The table lists 6 elemental crystals with their density, density of states near the Fermi level, elastic constant C12 and Poisson's ratio, calculated with r2SCAN+D3(BJ) in VASP 6.6.1.

```
crystal   density (g/cm³)  DOS within 0.2 eV of the Fermi level (states/eV per atom)  C12 (GPa)  Poisson's ratio
Al (hcp)            2.859                                                        0.4      69.41             0.34
Al (fcc)            2.876                                                        0.3      69.56             0.28
Au (fcc)           18.945                                                        0.3     159.08             0.44
K (bcc)             0.876                                                        0.7       3.33             0.33
Ag (fcc)           10.604                                                        0.3     103.05             0.37
Be (hcp)            1.944                                                        0.1      29.98             0.04
```

- Among these crystals, K has the lowest elastic constant C12, 3.33 GPa, while that of Au is highest, 159.08 GPa.
- Every crystal takes the same place in the order by elastic constant C12 as in the order by density.
- Averaged over the 3 crystals that have the fcc structure, the elastic constant C12 is 110.56 GPa. For the remaining crystals the mean is 34.24 GPa.